## Computed ionisation energy, electron affinity and minimum direct gap for films with (010) faces

Here we look at 9 films with (010) faces. For each one, HSEsol calculations in VASP 6.6.1 gave the ionisation energy, electron affinity and minimum direct gap shown in the table. The structures used here come from an earlier relaxation with r2SCAN, a different method.

```
crystal           crystal structure    film  ionisation energy (eV)  electron affinity (eV)  minimum direct gap (eV)
TiGeO4(010)                    Cmmm   9.8 Å                     8.6                   6.353                     2.26
MgV2O6(010)                    C2/m   6.9 Å                     8.8                   4.521                     4.29
GaIn2Sb3(010)                  Imm2  20.3 Å                     4.9                   4.115                     0.74
GaIn2AsP2(010)                   Cc  18.5 Å                     5.6                   3.945                     1.62
GaIn2SbAs2(010)                Imm2  12.9 Å                     5.0                   3.900                     1.09
Ga2In2SbAs3(010)                 Cm   8.4 Å                     5.3                   3.788                     1.51
Li2TiO3(010)                   C2/c   8.6 Å                     7.5                   3.784                     3.70
BaAg2SnS4(010)                 I222   3.6 Å                     6.6                   3.514                     3.08
ZrTiO4(010)                  P2_1/m   7.7 Å                     8.5                   3.130                     5.37
```

Among these crystals, GaIn2Sb3(010) has the smallest minimum direct gap (0.74 eV) and ZrTiO4(010) the largest (5.37 eV). As a rule, the larger the minimum direct gap, the higher the ionisation energy, though not without exceptions. An exception is Li2TiO3(010): its minimum direct gap is larger than that of TiGeO4(010) (3.70 eV against 2.26 eV), yet its ionisation energy is lower (7.5 eV against 8.6 eV). Take the 4 crystals that contain indium. Their mean minimum direct gap is 1.24 eV, against 3.74 eV for the others.